**Data on net spin moments per atom for crystals that contain bismuth**

Using VASP at the r2SCAN level, we calculated the net spin moments per atom of 15 crystals that contain bismuth. The table summarizes the results. The crystal structures were relaxed beforehand with PBEsol. The mean atomic mass requires no calculation, as the formula determines it.

| crystal | net moment per atom (μB) | mean atomic mass (u) |
|---|---|---|
| Fe6SnBi (P-6m2) | 2.0 | 83 |
| LiTbBi (half-Heusler) | 1.9 | 125 |
| Mn2BiAs (P-6m2) | 1.7 | 98 |
| FeBi2 (I4/mcm) | 0.9 | 158 |
| MnBiO3 (R3c) | 0.8 | 62 |
| MnFeBi2O6 (R3) | 0.8 | 62 |
| MnBi2Se4 (C2/m) | 0.7 | 113 |
| MnAlBi2O6 (R3) | 0.4 | 60 |
| NiSnBi2O6 (R3) | 0.2 | 69 |
| HfNiBi2O6 (R3) | 0.2 | 75 |
| NiSiBi2O6 (R3) | 0.2 | 60 |
| ScTi2BiO6 (R3) | 0.2 | 45 |
| Ti2AlBiO6 (R3) | 0.2 | 43 |
| LiReBiSb (I4/mmm) | 0.1 | 131 |
| SrCdFeBi (I4/mmm) | 0.0 | 116 |

At the extremes of net spin moment per atom lie Fe6SnBi, with 2.0 μB, and SrCdFeBi, with 0.0 μB. No consistent trend connects the mean atomic mass with the net spin moment per atom here. The mean net spin moment per atom is 0.4 μB among the 8 crystals that contain oxygen and 1.0 μB among the others.